### Calculated density of states near the Fermi level, mean nearest-neighbour distance and minimum optical phonon frequency of crystals of two elements

With CP2K, the density of states near the Fermi level, mean nearest-neighbour distance and minimum optical phonon frequency were computed at the PBE level for 9 crystals of two elements, which are collected in the following table.

```
crystal	DOS within 0.2 eV of the Fermi level (states/eV per atom)	mean nearest-neighbour distance (Å)	min. optical phonon at Γ (cm⁻¹)
InHg (WC type)	0.4	3.22	33.47
Ta3Ag (Cu3Au type)	1.2	2.94	109.93
TiAl3 (P4/mmm)	0.8	2.79	93.01
TiW (Cmmm)	1.4	2.75	147.27
HfSi2 (I4/mmm)	0.6	2.68	154.56
CuMo (P4/mmm)	0.7	2.60	153.54
TaP (WC type)	0.2	2.54	329.16
ZnNi (P4/mmm)	0.3	2.53	212.18
RuSi2 (fluorite)	0.8	2.46	246.07
```

Of all entries, InHg has the largest mean nearest-neighbour distance, at 3.22 Å, and RuSi2 the smallest, at 2.46 Å. The mean nearest-neighbour distance and the minimum optical phonon frequency largely run in opposite directions: the higher the minimum optical phonon frequency, the smaller the mean nearest-neighbour distance in most cases. Against this tendency, the mean nearest-neighbour distance of Ta3Ag (2.94 Å) is larger than that of TiAl3 (2.79 Å), even though the minimum optical phonon frequency of Ta3Ag (109.93 cm⁻¹) is higher than that of TiAl3 (93.01 cm⁻¹).